For 11 crystals of space group F-43m that contain platinum, we calculated the density of states near the Fermi level, density and lattice parameter a with LDA, using VASP. The results are collected in the table below.

| crystal | DOS within 0.2 eV of the Fermi level (states/eV per atom) | density (g/cm³) | a (Å) |
|---|---|---|---|
| MnAgPtPb | 0.424 | 13.682 | 6.498 |
| LiGaAuPt | 0.320 | 13.346 | 6.156 |
| LuCu4Pt | 0.595 | 13.085 | 6.817 |
| CuAgPtSn | 0.319 | 12.899 | 6.298 |
| ErCu4Pt | 2.184 | 12.651 | 6.866 |
| MnAgPtSn | 0.361 | 12.290 | 6.363 |
| MnAgPtGe | 0.393 | 12.039 | 6.193 |
| LiGaAgPt | 0.315 | 10.965 | 6.127 |
| YCu4Pt | 0.589 | 10.948 | 6.886 |
| ScCu4Pt | 0.667 | 10.728 | 6.739 |
| LiGaCdPt | 0.285 | 10.583 | 6.224 |

Among these crystals, YCu4Pt has the largest lattice parameter a, 6.886 Å, and LiGaAgPt the smallest, 6.127 Å. A larger lattice parameter a is mostly accompanied by a higher density of states near the Fermi level in this set, though not in every case. CuAgPtSn runs against this trend. Its lattice parameter a is larger than that of MnAgPtGe (6.298 Å against 6.193 Å), yet its density of states near the Fermi level is lower (0.319 states/eV per atom against 0.393 states/eV per atom). The 5 crystals that contain copper have a mean lattice parameter a of 6.721 Å, the others one of 6.260 Å. In the series MnAgPtGe 6.193 Å, MnAgPtSn 6.363 Å, MnAgPtPb 6.498 Å, only one element changes, moving down a group of the periodic table, and the lattice parameter a rises at each step.

Volumes obtained with LDA are usually slightly smaller than measured, which makes the densities slightly too high.